The 7 germanium vacancies in the table below were calculated with HSE06@PBE in GPAW 26.7.0, and for each we give the maximum atomic spin moment and maximum gap near the Fermi level. The geometries used throughout were relaxed beforehand with r2SCAN, a different method from the one used for the properties.

| crystal | crystal structure | defect | max. spin moment of an atom (μB) | max. gap near the Fermi level (eV) |
|---|---|---|---|---|
| Si2GeO6 | C2 | Ge vacancy, cell of 35 atoms | 0.549 | 3.42 |
| YTaGe2O8 | I-4m2 | Ge vacancy (site 2 of 2), cell of 35 atoms | 0.448 | 2.57 |
| SiGe3O8 | C2 | Ge vacancy (site 2 of 2), cell of 23 atoms | 0.582 | 4.92 |
| HfGeO4 | Cmmm | Ge vacancy, cell of 23 atoms | 0.639 | 2.93 |
| Ge3SnO8 | P2 | Ge vacancy (site 1 of 3), cell of 23 atoms | 0.399 | 1.57 |
| HfSi2Ge2SnN8 | P1 | Ge vacancy (site 1 of 2), cell of 27 atoms | 0.226 | 1.05 |
| ZrHfGe2O8 | I-4 | Ge vacancy (site 1 of 2), cell of 23 atoms | 0.449 | 3.39 |

The maximum gap near the Fermi level ranges from 1.05 eV for the Ge vacancy in HfSi2Ge2SnN8 to 4.92 eV for the Ge vacancy in SiGe3O8. Crystals with a larger maximum gap near the Fermi level mostly show a larger maximum atomic spin moment too, although not every pair need follow this. Compare the Ge vacancy in Si2GeO6 and the Ge vacancy in HfGeO4. The Ge vacancy in Si2GeO6 has the larger maximum gap near the Fermi level, 3.42 eV against 2.93 eV, yet the maximum atomic spin moment of the Ge vacancy in Si2GeO6, at 0.549 μB, is smaller than the 0.639 μB of the Ge vacancy in HfGeO4.